Crystals that contain carbon: shear modulus and volume per atom

This table contains 7 crystals that contain carbon and their shear modulus and volume per atom, each calculated with MACE-MPA-0 in MACE 0.3.16.

| crystal | structure | shear modulus (GPa) | volume per atom (Å³) |
|---|---|---|---|
| Zr4Al2CO | P312 | 67 | 16.82 |
| LaDyRu6BC3 | P-6m2 | 91 | 13.08 |
| Al2CO | P-4m2 | 93 | 11.28 |
| Si4GeC | P3m1 | 34 | 17.45 |
| Nb2VWC4 | Pmm2 | 117 | 10.77 |
| Ta2VC3 | P-3m1 | 199 | 10.50 |
| AlGaCO | P3m1 | 59 | 12.41 |

Crystals with a higher shear modulus tend to have a smaller volume per atom. Zr4Al2CO and AlGaCO run against this tendency: Zr4Al2CO has the higher shear modulus (67 GPa against 59 GPa), yet its volume per atom is larger (16.82 Å³ against 12.41 Å³). The highest shear modulus in the table belongs to Ta2VC3, at 199 GPa. The lowest shear modulus belongs to Si4GeC, at 34 GPa.